Computed band gap and electron affinity for a set of films with (010) faces that contain arsenic

The table lists the band gap and electron affinity of 13 films with (010) faces that contain arsenic, calculated with PBE in SIESTA. The crystal structures were relaxed beforehand with PBEsol.

```
crystal,crystal structure,film,band gap (eV),electron affinity (eV)
GaInAs2(010),Cm,4.1 Å,1.657,3.419
GaAlAs2(010),Pmc2_1,13.8 Å,1.374,3.652
AlGaAsP(010),Pmc2_1,20.4 Å,1.040,3.967
Al3In2As4P(010),Imm2,8.2 Å,1.009,3.998
LiAsSe2(010),Cc,5.4 Å,0.988,4.222
Ga5SbAs4(010),Cm,8.1 Å,0.982,3.801
CuAsS(010),Pnma,5.6 Å,0.958,3.863
AlGa2SbAs2(010),Imm2,8.3 Å,0.816,3.848
Al4GaAs5(010),Imm2,10.1 Å,0.794,4.317
Al6SbAs3P2(010),Cm,18.1 Å,0.672,4.272
AlGaIn2As4(010),Cm,6.2 Å,0.378,4.556
CoAs2(010),P2_1/c,5.8 Å,0.265,4.557
AlGa4SbAs4(010),Cm,6.1 Å,0.166,4.698
```

The tendency is clear but not strict: a larger band gap usually means a smaller electron affinity. Compare AlGaAsP(010) with Ga5SbAs4(010): band gap 1.040 eV against 0.982 eV, electron affinity 3.967 eV against 3.801 eV. The band gap of AlGaAsP(010) is larger, yet its electron affinity is larger. Of all entries, GaInAs2(010) has the largest band gap, at 1.657 eV, and AlGa4SbAs4(010) the smallest, at 0.166 eV.